# Calculated volume per atom and density of elemental crystals

Calculations with PBEsol+D3(BJ)+ATM in GPAW supply the volume per atom and density of the 9 elemental crystals gathered in the following table.

```
crystal  structure  volume per atom (Å³)  density (g/cm³)
Sb           Pm-3m                  27.7              7.3
Al        P6_3/mmc                  15.7              2.9
Au            Cmcm                  16.9             19.3
Sr             fcc                  49.1              3.0
Zn             fcc                  13.5              8.0
Hf             hcp                  21.1             14.0
Sb          I4/mmm                  25.1              8.1
Ti             fcc                  15.9              5.0
Pb         diamond                  39.3              8.7
```

With 19.3 g/cm³, Au has the highest density in the table, and Al has the lowest, at 2.9 g/cm³. No clear connection between the density and the volume per atom appears in these data. In terms of quantities per atom, density is the mean atomic mass divided by the volume per atom. Expressed in u and Å³, this ratio times 1.6605 yields g/cm³.